Outward shift of the neighbours, maximum shift of a host atom and defect formation energy of point defects in crystals that contain selenium

The 11 point defects in crystals that contain selenium in the table are listed with their outward shift of the neighbours, maximum shift of a host atom and defect formation energy. These were obtained from calculations with PET-OMat-S+D3(BJ) in UPET 0.3.1.

| crystal | crystal structure | defect | mean outward shift of neighbours (Å) | max. shift of a host atom (Å) | defect formation energy (eV) |
|---|---|---|---|---|---|
| SiSe2 | P2_1/c | Si vacancy (site 2 of 2), cell of 23 atoms | -0.19 | 1.282 | 1.96 |
| TiSn3Se4S4 | P3m1 | Sn vacancy (site 1 of 3), cell of 47 atoms | -0.05 | 1.042 | 2.91 |
| GaInSe2 | R3m | In vacancy, cell of 27 atoms | -0.05 | 0.757 | 2.82 |
| Hf3SeS5 | Cm | Hf vacancy (next to 5 S and 1 Se), cell of 26 atoms | 0.08 | 0.611 | 7.89 |
| Zn3Cd3Te5Se | P3m1 | Te-on-Zn antisite (next to 1 Se and 3 Te), cell of 36 atoms | 0.30 | 0.489 | 2.34 |
| Hf2Sn2SeS7 | Cm | S vacancy (site 3 of 5), cell of 23 atoms | 0.13 | 0.469 | 2.33 |
| AlGa7Se5S3 | P3m1 | S vacancy (site 2 of 3), cell of 47 atoms | -0.26 | 0.264 | 3.24 |
| TiSnSeS3 | P3m1 | Ti-on-Sn antisite (next to 6 S), cell of 36 atoms | -0.10 | 0.128 | -2.08 |
| Zn3Se2S | P3m1 | Se-on-S antisite, cell of 24 atoms | 0.08 | 0.101 | 0.38 |
| Ga2In2TeSe3 | Cm | Se-on-Te antisite, +1% biaxial strain in the (100) plane, cell of 32 atoms | -0.07 | 0.092 | -0.43 |
| ZrSn2Se2S4 | P3m1 | S-on-Se antisite (next to 3 Sn), cell of 36 atoms | -0.02 | 0.023 | -0.33 |

The defect formation energy does not follow the outward shift of the neighbours in any evident way in this table. In the table, the Te-on-Zn antisite in Zn3Cd3Te5Se has the largest outward shift of the neighbours, at 0.30 Å, and the S vacancy in AlGa7Se5S3 has the smallest outward shift of the neighbours, at -0.26 Å. Of the crystals in the table, 3 contain gallium. Their mean outward shift of the neighbours is -0.13 Å, against 0.03 Å for the remaining ones. All defects are taken as neutral. Their energies are given for exchange of atoms with the pure elements.